We run MACE 0.3.16 with MACE-MPA-0 on 17 films with (110) faces and report their calculated mean nearest-neighbour distance and surface energy in the table.

| crystal | crystal structure | film | mean nearest-neighbour distance (Å) | surface energy (J/m²) |
|---|---|---|---|---|
| TiRu(110) | CsCl type | 10.9 Å | 2.62 | 2.39 |
| Ga2RhRu(110) | Heusler | 8.5 Å | 2.58 | 1.59 |
| SrCaTe2(110) | P4/mmm | 9.7 Å | 3.22 | 0.30 |
| GaCo(110) | CsCl type | 6.1 Å | 2.47 | 1.48 |
| HfCo(110) | CsCl type | 8.8 Å | 2.60 | 1.63 |
| WMoSi4(110) | C2/m | 11.9 Å | 2.55 | 2.29 |
| LiInO(110) | P4/mmm | 10.7 Å | 2.10 | 0.57 |
| Nb(110) | bcc | 4.7 Å | 2.81 | 2.01 |
| InAs(110) | zinc blende | 8.6 Å | 2.65 | 0.45 |
| LaMg(110) | CsCl type | 11.2 Å | 3.41 | 0.68 |
| Ti2N2O(110) | Cmc2_1 | 5.2 Å | 1.83 | 1.06 |
| Ba2YNbO6(110) | Fm-3m | 9.0 Å | 2.18 | 1.24 |
| CdRh2Pb3(110) | Fmm2 | 5.0 Å | 2.73 | 0.59 |
| TiO2(110) | C2/m | 10.7 Å | 1.84 | 0.56 |
| InN(110) | rock salt | 21.4 Å | 2.30 | 1.39 |
| Ta2N(110) | I4_1/amd | 7.7 Å | 2.07 | 2.27 |
| Ti2Zn(110) | I4/mmm | 8.5 Å | 2.73 | 1.56 |

Across the table, the surface energy gives no clear guide to the mean nearest-neighbour distance. TiRu(110) shows the highest surface energy in the table (2.39 J/m²), while SrCaTe2(110) shows the lowest (0.30 J/m²).